The table below lists the static permittivity, bulk modulus and shear modulus of 9 crystals of space group R3. I calculate all values with PBE in VASP 6.6.1.

```
crystal    static relative permittivity  bulk modulus (GPa)  shear modulus (GPa)
ScAl2BiO6                         28.57               154.0                88.94
ZnCdGe2O6                         18.73                96.9                42.94
LuY2ScO6                          18.14               147.1                69.99
Mg2ZrGeO6                         15.61               149.1                74.85
Mg2HfGeO6                         14.39               154.7                79.69
Mg2TiGeO6                         16.40               164.6                85.15
K2BiSbO6                           8.89                56.9                26.67
MgHf2ZnO6                         24.30               163.1                83.75
Li2BiAsO6                         13.88                61.4                26.17
```

The shear modulus and the static permittivity mostly go together. A higher shear modulus usually comes with a higher static permittivity. Compare Mg2HfGeO6 with ZnCdGe2O6. The shear modulus is 79.69 GPa for Mg2HfGeO6 and 42.94 GPa for ZnCdGe2O6. The static permittivity is 14.39 and 18.73. So Mg2HfGeO6 has the higher shear modulus and yet the lower static permittivity. Take Mg2TiGeO6 16.40, Mg2ZrGeO6 15.61, Mg2HfGeO6 14.39: one element moves down its group, and each step lowers the static permittivity.

The calculations do not tell us whether every one of these crystals can be made, and some are known only on paper.